Below are the volume per atom and formation energy of 17 crystals of space group C2. These were computed, not measured. We used PBE+U as run in VASP 6.6.1. No calculation was needed for the mean atomic mass. The formula fixed it.

| crystal | volume per atom (Å³) | mean atomic mass (u) | formation energy (eV/atom) |
|---|---|---|---|
| V3GeO8 | 9.64 | 29 | -2.21 |
| Sr3CaMn4O12 | 11.48 | 36 | -2.46 |
| Ba2SrCr6O15 | 12.57 | 38 | -2.35 |
| V2Mn2O5F7 | 12.77 | 27 | -2.44 |
| Nd8Co4O17 | 12.92 | 57 | -2.96 |
| PrNbVO6 | 13.21 | 42 | -3.15 |
| SrMnZnF7 | 13.28 | 34 | -3.13 |
| BaNa2Mn6O14 | 13.38 | 32 | -1.90 |
| CdCoPO5 | 13.59 | 35 | -1.91 |
| La8V2Ni2O17 | 13.75 | 55 | -3.25 |
| V6FeMo2O18 | 13.87 | 31 | -2.24 |
| Na3LiV4O12 | 14.50 | 24 | -2.39 |
| Ba3Ni2Ge4O14 | 14.86 | 45 | -2.27 |
| BaFePO5 | 15.39 | 38 | -2.68 |
| NiAu10Pb3O12 | 15.69 | 109 | -0.61 |
| BaVAgF7 | 15.74 | 43 | -3.03 |
| V4SnO12 | 15.80 | 30 | -2.23 |

The volume per atom ranged from 9.64 Å³ for V3GeO8 to 15.80 Å³ for V4SnO12. Knowing the mean atomic mass did not help to predict the volume per atom here. The two were not clearly related. Among the crystals that contain strontium, 3 in all, the volume per atom averaged 12.44 Å³. The remaining crystals averaged 13.94 Å³.